# Calculated mean nearest-neighbour distance and maximum zone-centre phonon frequency without LO shift of crystals of space group P4/nmm

The table gives calculated values for 8 crystals of space group P4/nmm. It shows the mean nearest-neighbour distance and maximum zone-centre phonon frequency without LO shift. We used r2SCAN in VASP 6.6.1 for all of them.

```json
[
  {"crystal": "KCaBi", "mean nearest-neighbour distance (Å)": 3.34, "max. phonon at Γ, no LO shift (cm⁻¹)": 193.77},
  {"crystal": "LaSCl", "mean nearest-neighbour distance (Å)": 2.83, "max. phonon at Γ, no LO shift (cm⁻¹)": 288.51},
  {"crystal": "SnClF", "mean nearest-neighbour distance (Å)": 2.66, "max. phonon at Γ, no LO shift (cm⁻¹)": 289.85},
  {"crystal": "LaCuTeO", "mean nearest-neighbour distance (Å)": 2.52, "max. phonon at Γ, no LO shift (cm⁻¹)": 410.58},
  {"crystal": "LaCuSeO", "mean nearest-neighbour distance (Å)": 2.44, "max. phonon at Γ, no LO shift (cm⁻¹)": 445.30},
  {"crystal": "LaClO", "mean nearest-neighbour distance (Å)": 2.65, "max. phonon at Γ, no LO shift (cm⁻¹)": 464.52},
  {"crystal": "LaCuSO", "mean nearest-neighbour distance (Å)": 2.38, "max. phonon at Γ, no LO shift (cm⁻¹)": 470.24},
  {"crystal": "TaNbN", "mean nearest-neighbour distance (Å)": 2.24, "max. phonon at Γ, no LO shift (cm⁻¹)": 563.70}
]
```

TaNbN has the highest maximum zone-centre phonon frequency without LO shift in the table, at 563.70 cm⁻¹. KCaBi has the lowest maximum zone-centre phonon frequency without LO shift, at 193.77 cm⁻¹. There is a trend in the table. Crystals with a larger mean nearest-neighbour distance tend to have a lower maximum zone-centre phonon frequency without LO shift. Compare LaClO with LaCuTeO. The mean nearest-neighbour distance is larger for LaClO (2.65 Å) than for LaCuTeO (2.52 Å). But the maximum zone-centre phonon frequency without LO shift of LaClO (464.52 cm⁻¹) is higher than that of LaCuTeO (410.58 cm⁻¹). In the series LaCuSO 470.24 cm⁻¹, LaCuSeO 445.30 cm⁻¹, LaCuTeO 410.58 cm⁻¹, one element moves down its group. The maximum zone-centre phonon frequency without LO shift goes down every time.